## Work function, maximum atomic spin moment, density of states near the Fermi level and surface energy of films with (110) faces from calculation

Using VASP 6.6.1, we computed the work function, maximum atomic spin moment, density of states near the Fermi level and surface energy of 11 films with (110) faces at the PBEsol level. The results are listed in the table.

```json
[
  {"crystal": "CoNiCu2(110)", "crystal structure": "Pmmm", "film": "8.1 Å", "work function (eV)": 5.048, "max. spin moment of an atom (μB)": 1.7, "DOS within 0.2 eV of the Fermi level (states/eV per atom)": 1.13, "surface energy (J/m²)": 1.91},
  {"crystal": "MnFe(110)", "crystal structure": "CsCl type", "film": "5.9 Å", "work function (eV)": 5.010, "max. spin moment of an atom (μB)": 2.1, "DOS within 0.2 eV of the Fermi level (states/eV per atom)": 1.54, "surface energy (J/m²)": 3.12},
  {"crystal": "Co3Pd2(110)", "crystal structure": "I4/mmm", "film": "5.5 Å", "work function (eV)": 4.878, "max. spin moment of an atom (μB)": 2.0, "DOS within 0.2 eV of the Fermi level (states/eV per atom)": 1.22, "surface energy (J/m²)": 2.27},
  {"crystal": "CoNiCu(110)", "crystal structure": "I4mm", "film": "5.2 Å", "work function (eV)": 4.864, "max. spin moment of an atom (μB)": 1.9, "DOS within 0.2 eV of the Fermi level (states/eV per atom)": 1.20, "surface energy (J/m²)": 2.47},
  {"crystal": "FeNi2(110)", "crystal structure": "I4/mmm", "film": "3.5 Å", "work function (eV)": 4.812, "max. spin moment of an atom (μB)": 2.9, "DOS within 0.2 eV of the Fermi level (states/eV per atom)": 1.15, "surface energy (J/m²)": 2.62},
  {"crystal": "NiAg(110)", "crystal structure": "CsCl type", "film": "4.2 Å", "work function (eV)": 4.766, "max. spin moment of an atom (μB)": 0.5, "DOS within 0.2 eV of the Fermi level (states/eV per atom)": 1.66, "surface energy (J/m²)": 1.41},
  {"crystal": "MnBe2Co(110)", "crystal structure": "Heusler", "film": "3.7 Å", "work function (eV)": 4.678, "max. spin moment of an atom (μB)": 3.2, "DOS within 0.2 eV of the Fermi level (states/eV per atom)": 0.63, "surface energy (J/m²)": 2.71},
  {"crystal": "FeNi(110)", "crystal structure": "P4/mmm", "film": "3.4 Å", "work function (eV)": 4.675, "max. spin moment of an atom (μB)": 2.8, "DOS within 0.2 eV of the Fermi level (states/eV per atom)": 1.36, "surface energy (J/m²)": 2.63},
  {"crystal": "Fe2CoNiB2(110)", "crystal structure": "Fmm2", "film": "7.1 Å", "work function (eV)": 4.621, "max. spin moment of an atom (μB)": 2.7, "DOS within 0.2 eV of the Fermi level (states/eV per atom)": 0.84, "surface energy (J/m²)": 2.83},
  {"crystal": "Cr3Te4(110)", "crystal structure": "C2/m", "film": "3.7 Å", "work function (eV)": 4.614, "max. spin moment of an atom (μB)": 3.6, "DOS within 0.2 eV of the Fermi level (states/eV per atom)": 0.46, "surface energy (J/m²)": 0.56},
  {"crystal": "MnTe(110)", "crystal structure": "rock salt", "film": "7.9 Å", "work function (eV)": 4.300, "max. spin moment of an atom (μB)": 4.2, "DOS within 0.2 eV of the Fermi level (states/eV per atom)": 0.79, "surface energy (J/m²)": 0.62}
]
```

Of all entries, the work function is largest for CoNiCu2(110), at 5.048 eV, and smallest for MnTe(110), at 4.300 eV. A larger maximum atomic spin moment is, for most of the crystals, accompanied by a smaller work function. For MnFe(110) and NiAg(110) the trend is reversed: MnFe(110) has the larger maximum atomic spin moment of the two (2.1 μB against 0.5 μB), while its work function is larger (5.010 eV against 4.766 eV).